The table lists the volume per atom and band gap of 6 crystals of space group P6_3/mmc, calculated with PBE+D3(BJ) in CP2K.

| crystal | volume per atom (Å³) | band gap (eV) |
|---|---|---|
| NaCl | 27.22 | 4.7 |
| K3Sb | 42.06 | 0.5 |
| Cs3CuO | 38.89 | 1.3 |
| ZnAgN | 13.46 | 0.0 |
| SrSnS3 | 24.88 | 0.0 |
| Li3Ag | 15.56 | 0.0 |

A larger band gap is, as a rule, accompanied by a larger volume per atom. Compare NaCl and K3Sb: the band gap is 4.7 eV for NaCl and 0.5 eV for K3Sb, while the volume per atom is 27.22 Å³ and 42.06 Å³. So the crystal with the larger band gap here has the smaller volume per atom.